**Calculated surface energy, mean nearest-neighbour distance, band gap and density of states near the Fermi level of films that contain magnesium**

For 12 films that contain magnesium, the surface energy, mean nearest-neighbour distance, band gap and density of states near the Fermi level were calculated with PBEsol. The calculations were performed with VASP, and the results are collected in the table.

| crystal | crystal structure | film | surface energy (J/m²) | mean nearest-neighbour distance (Å) | band gap (eV) | DOS within 0.2 eV of the Fermi level (states/eV per atom) |
|---|---|---|---|---|---|---|
| MgFeO2(11-20) | R-3m | 4.4 Å | 1.8 | 2.017 | 0.00 | 0.48 |
| MgGaNi2(110) | Heusler | 6.2 Å | 1.4 | 2.456 | 0.00 | 0.58 |
| MgAl4(010) | P-1 | 18.8 Å | 1.0 | 2.802 | 0.00 | 0.41 |
| Mg3Au(0001) | P6_3/mmc | 17.0 Å | 1.0 | 2.739 | 0.00 | 0.34 |
| BaMgSi(100) | P4/nmm | 6.9 Å | 0.9 | 2.906 | 0.00 | 0.53 |
| Mg5Pb(10-10) | P-62m | 19.3 Å | 0.8 | 3.140 | 0.00 | 0.51 |
| MgAl2(10-11) | P-3m1 | 7.6 Å | 0.8 | 2.834 | 0.00 | 0.43 |
| MgIn(110) | P4/mmm | 13.7 Å | 0.7 | 3.147 | 0.00 | 0.44 |
| MgIn2(010) | C2/m | 8.7 Å | 0.7 | 3.170 | 0.00 | 0.52 |
| SrMg2(10-10) | P6_3/mmc | 16.7 Å | 0.6 | 3.315 | 0.00 | 0.84 |
| LiMgSn(110) | half-Heusler | 4.5 Å | 0.5 | 2.831 | 0.00 | 0.80 |
| Mg2Bi(010) | Amm2 | 7.1 Å | 0.5 | 3.050 | 0.00 | 0.48 |

The surface energies and mean nearest-neighbour distances in the table are broadly anticorrelated: crystals with a higher surface energy mostly show a smaller mean nearest-neighbour distance. One deviation from the trend is found when Mg5Pb(10-10) is compared with LiMgSn(110): with a higher surface energy (0.8 J/m² against 0.5 J/m²), Mg5Pb(10-10) nevertheless has a mean nearest-neighbour distance that is larger (3.140 Å against 2.831 Å).